**Calculated band gaps for crystals that contain bromine**

We calculate the band gaps of 10 crystals that contain bromine with r2SCAN in VASP and collect the values in the table below. The calculations start from structures already relaxed with LDA. Unlike the other columns, the mean atomic mass follows directly from the formula.

| crystal | mean atomic mass (u) | band gap (eV) |
|---|---|---|
| K4BrCl3 (Pmmm) | 42.83 | 5.6 |
| RbBr (CsCl type) | 82.69 | 5.3 |
| K2IBr (C2/m) | 71.25 | 4.8 |
| K4I2BrCl (Cm) | 65.69 | 4.8 |
| Na4BrCl3 (Pmmm) | 34.78 | 4.5 |
| CsBrF (I4/mmm) | 77.27 | 3.0 |
| NaBrF (I4/mmm) | 40.63 | 1.1 |
| NbCu2BrN2 (P-6m2) | 54.65 | 0.0 |
| VCu2BrN2 (P-6m2) | 47.66 | 0.0 |
| TaCu2BrN2 (P-6m2) | 69.33 | 0.0 |

Knowing the band gap tells us little about the mean atomic mass here.